This entry collects calculated values of the maximum zone-centre phonon frequency without LO shift, mean nearest-neighbour distance and density for 13 crystals that contain indium. All calculations were carried out in UPET 0.3.1 at the PET-MAD-S 1.6 level.

| crystal | structure | max. phonon at Γ, no LO shift (cm⁻¹) | mean nearest-neighbour distance (Å) | density (g/cm³) |
|---|---|---|---|---|
| InBN2 | P-4m2 | 903.3 | 1.78 | 6.41 |
| Al3InN4 | P-43m | 705.3 | 1.94 | 4.51 |
| GaInCu2O4 | P2/m | 686.9 | 1.90 | 6.38 |
| In2AsN | P3m1 | 538.7 | 2.29 | 6.17 |
| AlInAu2S4 | P222_1 | 466.0 | 2.34 | 6.08 |
| ScInAg2F6 | Fm-3m | 445.3 | 2.25 | 5.08 |
| AlIn3As3P | P3m1 | 413.8 | 2.53 | 4.95 |
| Al3In | P-6m2 | 314.6 | 2.85 | 4.40 |
| InCuAu | Imma | 249.5 | 2.71 | 11.91 |
| LiIn2Ge | Heusler | 211.6 | 3.05 | 5.89 |
| In2CuSn | P2_1/m | 181.5 | 2.75 | 7.69 |
| In2CuAg5 | Pmm2 | 165.9 | 2.87 | 9.83 |
| LiIn2Bi | Heusler | 135.4 | 3.26 | 6.95 |

- Taken as a whole, the data suggest that a larger mean nearest-neighbour distance is usually accompanied by a lower maximum zone-centre phonon frequency without LO shift.
- The tendency does not hold for Al3InN4 and GaInCu2O4. With a mean nearest-neighbour distance of 1.94 Å, Al3InN4 exceeds GaInCu2O4 (1.90 Å) in this respect, but its maximum zone-centre phonon frequency without LO shift of 705.3 cm⁻¹ is higher than that of GaInCu2O4, which is 686.9 cm⁻¹.
- Of all entries, the maximum zone-centre phonon frequency without LO shift is highest for InBN2 and lowest for LiIn2Bi, the values being 903.3 cm⁻¹ and 135.4 cm⁻¹ respectively.
- Of the crystals listed, 3 contain nitrogen. Their maximum zone-centre phonon frequency without LO shift averages 715.8 cm⁻¹, while the remaining crystals average 327.1 cm⁻¹.